## Films with (0001) faces: mean nearest-neighbour distance and work function

Listed below are 11 films with (0001) faces with their mean nearest-neighbour distance and work function, as obtained from PBEsol calculations in GPAW 26.7.0.

| crystal | crystal structure | film | mean nearest-neighbour distance (Å) | work function (eV) |
|---|---|---|---|---|
| VSi2(0001) | P6_422 | 12.6 Å | 2.472 | 4.21 |
| BaSn3(0001) | P6_3/mmc | 8.1 Å | 3.179 | 3.56 |
| Zn(0001) | hcp | 21.6 Å | 2.607 | 4.26 |
| TaCo3(0001) | R-3m | 4.1 Å | 2.427 | 4.87 |
| ZnGa2(0001) | – | 7 Å, Ga at the surface | 2.612 | 3.78 |
| InCu2Sn2(0001) | – | 13 Å, In at the surface | 2.617 | 4.05 |
| Co2Ru(0001) | – | 12 Å, Ru at the surface | 2.444 | 5.33 |
| Li3Zn2In4(0001) | – | 9 Å, Zn at the surface | 2.752 | 4.36 |
| Al(0001) | P6_3/mmc | 16.4 Å | 2.837 | 4.15 |
| WSi2(0001) | P6_222 | 8.8 Å | 2.485 | 4.36 |
| Sb(0001) | – | 15 Å, Sb at the surface | 2.914 | 4.25 |

Of all entries, Co2Ru(0001) has the largest work function, 5.33 eV, and BaSn3(0001) the smallest work function, 3.56 eV. A larger work function mostly goes with a smaller mean nearest-neighbour distance in this set. The tendency does not hold in every case. Compare Sb(0001) and ZnGa2(0001): the former has the larger work function (4.25 eV against 3.78 eV), but its mean nearest-neighbour distance is larger (2.914 Å against 2.612 Å).